# Computed maximum atomic spin moment and density of states near the Fermi level for point defects in crystals that contain manganese

For 15 point defects in crystals that contain manganese, the table gives the maximum atomic spin moment and density of states near the Fermi level. These are calculated values, obtained with PBEsol in VASP.

```
crystal     crystal structure                                             defect  max. spin moment of an atom (μB)  DOS within 0.4 eV of the Fermi level (states/eV per atom)
MnO2                 P4_2/mnm                         Sb-doped, cell of 24 atoms                             2.563                                                       0.20
LiMnAs                 P4/nmm                         Cu-doped, cell of 24 atoms                             3.452                                                       0.25
MnAl2FeRh4             P4/mmm  Mn-on-Al antisite (site 2 of 2), cell of 32 atoms                             3.589                                                       0.54
MnAlCo2               Heusler                                           12.5% Ni                             2.712                                                       0.56
MnFeP2                 Pmn2_1                 P-on-Mn antisite, cell of 32 atoms                             0.679                                                       0.58
MnNi2Sb               Heusler                         Ge-doped, cell of 32 atoms                             3.514                                                       0.58
Mn2AlB2                  Cmmm                                              10% C                             0.501                                                       0.62
MnGaCo2               Heusler                         Pb-doped, cell of 32 atoms                             2.795                                                       0.69
MnSi                    P2_13                                           6.25% Zn                             1.368                                                       0.77
MnAlNi2               Heusler                                             25% Cr                             3.196                                                       0.79
MnFeNi5Pt              P4/mmm                                              5% Li                             3.295                                                       0.89
Mn3Fe3Co2               P-4m2                                           16.7% Ni                             2.557                                                       1.13
MnPt8                  I4/mmm                         Ni-doped, cell of 27 atoms                             3.529                                                       1.18
MnFe                CsCl type                Fe-on-Mn antisite, cell of 32 atoms                             2.113                                                       1.31
MnFe3                  P4/mmm        Fe vacancy (next to 8 Fe), cell of 31 atoms                             2.018                                                       1.31
```

Across the table, the maximum atomic spin moment does not follow the density of states near the Fermi level in any obvious way. Averaged over the 6 crystals that contain iron, the density of states near the Fermi level is 0.96 states/eV per atom. For the rest of the table it is 0.63 states/eV per atom.